Crystals that contain selenium: minimum direct gap, mean nearest-neighbour distance and effective electron mass

Listed below are the minimum direct gap, mean nearest-neighbour distance and effective electron mass of 10 crystals that contain selenium. All values were calculated with r2SCAN+D4 using the unnamed plane-wave code.

```
crystal            minimum direct gap (eV)  mean nearest-neighbour distance (Å)  electron mass (mₑ)
ZnHgSe2 (Pna2_1)                      0.54                                 2.50                0.05
In2SeS (R3m)                          1.03                                 2.58                0.15
In2SeS (P-3m1)                        1.06                                 2.58                0.15
Ga3InSe4 (P2_1/m)                     1.23                                 2.47                0.14
MgSbSe3 (R-3)                         1.60                                 2.55                0.52
Ga2Se2S (Imm2)                        1.92                                 2.30                0.19
Zn5SeS4 (R3m)                         2.20                                 2.33                0.18
SeC2S2N2 (Pnma)                       2.61                                 1.46                0.79
Al2Se2S (Imm2)                        2.69                                 2.28                0.37
Mg5ZnSe6 (R3)                         3.08                                 2.52                0.21
```

Where the effective electron mass is larger, the minimum direct gap is usually larger too. This does not hold for MgSbSe3 and Zn5SeS4. The effective electron mass of MgSbSe3 is larger, 0.52 mₑ against 0.18 mₑ, while its minimum direct gap is smaller, 1.60 eV against 2.20 eV.

SeC2S2N2 and Mg5ZnSe6 also run counter to the tendency, since for SeC2S2N2 a larger effective electron mass (0.79 mₑ vs. 0.21 mₑ for Mg5ZnSe6) is accompanied by a smaller minimum direct gap (2.61 eV vs. 3.08 eV for Mg5ZnSe6). SeC2S2N2 has the largest effective electron mass of the table, 0.79 mₑ, and ZnHgSe2 the smallest, 0.05 mₑ.